Computed maximum zone-centre phonon frequency without LO shift, minimum optical phonon frequency and density of selected crystals that contain potassium

For 9 crystals that contain potassium, the maximum zone-centre phonon frequency without LO shift, minimum optical phonon frequency and density given here were calculated with PBEsol, using the unnamed plane-wave code.

| crystal | structure | max. phonon at Γ, no LO shift (cm⁻¹) | min. optical phonon at Γ (cm⁻¹) | density (g/cm³) |
|---|---|---|---|---|
| KLuMgH6 | P3m1 | 1378.67 | −783.3 | 4.512 |
| K2GaBO4 | F-43m | 1020.96 | −214.9 | 3.428 |
| KErH2 | P-3m1 | 932.89 | −42.0 | 4.325 |
| K3TaO8 | I-42m | 900.09 | 27.2 | 3.942 |
| KScTi2O6 | P4/mmm | 838.52 | −265.3 | 4.105 |
| KLaHfO4 | P4/nmm | 748.73 | 41.1 | 6.440 |
| KSbO2 | R-3m | 382.96 | −164.0 | 4.893 |
| KCd4P3 | R-3m | 267.60 | 41.0 | 5.087 |
| KNi2Se2 | I4/mmm | 233.76 | 50.8 | 5.440 |

- Taken as a whole, the data suggest that a higher minimum optical phonon frequency is usually accompanied by a lower maximum zone-centre phonon frequency without LO shift.
- KErH2 and KScTi2O6 illustrate that the relation is not strict: KErH2 has the higher minimum optical phonon frequency of the two (−42.0 cm⁻¹ against −265.3 cm⁻¹), yet the higher maximum zone-centre phonon frequency without LO shift (932.89 cm⁻¹ against 838.52 cm⁻¹).
- Among the crystals listed, KLuMgH6 has the highest maximum zone-centre phonon frequency without LO shift, at 1378.67 cm⁻¹, and KNi2Se2 the lowest, at 233.76 cm⁻¹.
- KLaHfO4 and KCd4P3 have nearly the same minimum optical phonon frequency, 41.1 cm⁻¹ and 41.0 cm⁻¹, yet differ clearly in maximum zone-centre phonon frequency without LO shift, with 748.73 cm⁻¹ against 267.60 cm⁻¹.

The phonon frequencies are listed in the table. By convention, an imaginary frequency is given as a negative number, and any such frequency shows that the structure is unstable in this form.